For 19 crystals of the NiAs type, we calculated the formation energy, volume per atom and lattice parameter c with PET-MAD-S 1.6 in UPET, and the results are collected in the table below.

```
crystal  formation energy (eV/atom)  volume per atom (Å³)   c (Å)
WN                           -0.281                10.026  5.7871
BP                            0.945                10.259  5.0729
VP                           -0.900                13.287  6.1340
WP                           -0.354                14.512  6.4037
TaP                          -0.959                15.607  6.6543
PdS                          -0.278                16.360  5.7898
GaP                           0.015                17.000  6.0478
NbSe                         -0.678                17.608  7.2112
CdS                          -0.716                20.494  6.4815
ScSe                         -1.823                20.678  6.6344
PtSb                         -0.427                20.913  5.5409
InP                          -0.010                21.124  6.5532
PtPb                         -0.300                22.502  5.5230
PdBi                         -0.303                22.641  5.6826
AlSb                          0.021                23.385  6.3977
InSe                         -0.484                25.502  7.2788
AgBi                          0.144                25.559  5.6295
MgBi                         -0.172                27.646  6.2945
LaBi                         -1.145                37.635  8.3239
```

At 37.635 Å³, the volume per atom of LaBi is the largest in the table. That of WN, 10.026 Å³, is the smallest. In the present data, lattice parameter c and volume per atom vary largely independently of each other. The lattice parameter c hardly distinguishes WP (6.4037 Å) from MgBi (6.2945 Å), but the volume per atom does, at 14.512 Å³ and 27.646 Å³. For the 4 entries that contain bismuth, the mean volume per atom is 28.370 Å³, against 17.950 Å³ for the others.